For this exercise we computed the density of states near the Fermi level and outward shift of the neighbours of 9 point defects in crystals that contain gallium with PBEsol, using the unnamed plane-wave code, and collected the results in the following table.

```
crystal     crystal structure                                             defect  DOS within 0.4 eV of the Fermi level (states/eV per atom)  mean outward shift of neighbours (Å)
Sc4GaPt3                 R-3m         Sc vacancy (8-fold site), cell of 31 atoms                                                       0.65                                  -0.2
ThGaSi                  I-4m2                Si-on-Ga antisite, cell of 30 atoms                                                       0.66                                   0.0
La2Al2GaAs               Imm2                La-on-Ga antisite, cell of 30 atoms                                                       0.44                                   0.0
Nb2GaC               P6_3/mmc                        C vacancy, cell of 31 atoms                                                       0.47                                   0.0
Ga5Pd                  I4/mcm        Ga vacancy (10-fold site), cell of 47 atoms                                                       0.29                                  -0.1
GaBSb2                   P3m1         Ga vacancy (site 2 of 2), cell of 31 atoms                                                       0.16                                  -0.4
Ga3In5Ir4               P-43m  Ga-on-In antisite (site 3 of 3), cell of 48 atoms                                                       0.47                                  -0.1
GaInTe2                    Pm         In vacancy (site 3 of 3), cell of 23 atoms                                                       0.36                                   0.0
GaInAsN                   R3m                As-on-Ga antisite, cell of 28 atoms                                                       0.15                                   0.0
```

As for the density of states near the Fermi level, the two ends of the range are marked by the Si-on-Ga antisite in ThGaSi with 0.66 states/eV per atom and by the As-on-Ga antisite in GaInAsN with 0.15 states/eV per atom. Knowing the outward shift of the neighbours of a crystal here tells you little about its density of states near the Fermi level, since the two show no clear connection.